This table holds 9 films that contain rhenium. Each row gives the surface energy, work function and density of states near the Fermi level, calculated with PBE in GPAW.

\begin{tabular}{lrrrrr}
\hline
crystal & crystal structure & film & surface energy (J/m²) & work function (eV) & DOS within 0.2 eV of the Fermi level (states/eV per atom) \\
\hline
Ru3Re(0001) & P6\_3/mmc & 4.3 Å & 2.6 & 4.92 & 1.256 \\
YRe2(10-10) & P6\_3/mmc & 14.1 Å & 2.0 & 3.18 & 0.759 \\
VReSi4(100) & C2/m & 15.4 Å & 2.3 & 4.48 & 0.448 \\
TiRe(010) & Cmmm & 4.6 Å & 2.6 & 4.70 & 1.727 \\
ReB2(10-10) & P6\_3/mmc & 5.0 Å & 3.1 & 4.63 & 0.362 \\
NbReSi(10-10) & P-62m & 11.9 Å & 2.6 & 4.47 & 0.527 \\
RuRe(10-10) & P-3m1 & 9.5 Å & 2.9 & 4.69 & 0.907 \\
NiRe3(0001) & P6\_3/mmc & 4.4 Å & 2.8 & 5.12 & 1.402 \\
CoReP(010) & Pnma & 7.6 Å & 2.2 & 5.05 & 0.936 \\
\hline
\end{tabular}

- TiRe(010) has the highest density of states near the Fermi level in the table, at 1.727 states/eV per atom. ReB2(10-10) has the lowest, at 0.362 states/eV per atom.
- The density of states near the Fermi level and the work function tend to rise together. A higher density of states near the Fermi level usually goes with a larger work function.
- An exception is YRe2(10-10) against ReB2(10-10): YRe2(10-10) has the higher density of states near the Fermi level of the two (0.759 states/eV per atom against 0.362 states/eV per atom), yet its work function of 3.18 eV is smaller than that of ReB2(10-10) (4.63 eV).